**Overview of band gap and formation energy for crystals of space group Pnma**

For 15 crystals of space group Pnma, the table lists band gap and formation energy. These are calculated values, obtained with r2SCAN in GPAW. Just to be clear, the mean atomic masses are not computed results but are simply derived from the formulae.

| crystal | band gap (eV) | formation energy (eV/atom) | mean atomic mass (u) |
|---|---|---|---|
| CaCO3 | 5.48 | −2.427 | 20.0 |
| ZrO2 | 4.86 | −3.556 | 41.1 |
| KBaI3 | 4.55 | −2.045 | 111.4 |
| CsGeI3 | 2.45 | −1.066 | 117.2 |
| In2O3 | 0.86 | −1.621 | 55.5 |
| TaTlS3 | 0.73 | −0.987 | 96.3 |
| Co2B | 0.00 | −0.100 | 42.9 |
| YAl3Ni | 0.00 | −0.642 | 45.7 |
| PtSi | 0.00 | −0.665 | 111.6 |
| CoWP | 0.00 | −0.366 | 91.2 |
| HfSi | 0.00 | −0.856 | 103.3 |
| CuAsTe | 0.00 | −0.080 | 88.7 |
| GaIr | 0.00 | −0.361 | 131.0 |
| ZnBiS | 0.00 | −0.345 | 102.1 |
| IrGe | 0.00 | −0.355 | 132.4 |

In most cases a larger band gap goes with a lower formation energy, although there are exceptions. The trend breaks down for CaCO3 and ZrO2. Although CaCO3 has the larger band gap of the two (5.48 eV and 4.86 eV), its formation energy is higher than that of ZrO2 (−2.427 eV/atom and −3.556 eV/atom). The formation energy ranges from −3.556 eV/atom for ZrO2 up to −0.080 eV/atom for CuAsTe.